Crystals that contain bromine: density and elastic constant C44

The table below gives the density and elastic constant C44 of 11 crystals that contain bromine. All values come from PBE calculations carried out in SIESTA.

```
crystal,structure,density (g/cm³),C44 (GPa)
GaBi3Br3,Pm-3m,6.6,2
NaLiBrCl,R3m,2.7,17
SrCaAsBr,P4/mmm,3.9,16
SrLi4Se2Br2,P4/mmm,3.0,7
SrLi4Te2Br2,P4/mmm,3.2,1
Zn2BiBr,R-3m,7.0,9
SrLi4S2Br2,P4/mmm,2.6,9
Cs2InBiBr6,Fm-3m,4.3,3
Zn2AsBr,R-3m,5.7,9
Li3AuBr4,I4/mmm,4.9,11
Cs3Rb2I3Br2,I4/mmm,3.7,4
```

The density spans a range from 2.6 g/cm³ for SrLi4S2Br2 to 7.0 g/cm³ for Zn2BiBr. The elastic constant C44 does not follow the density in any evident way here.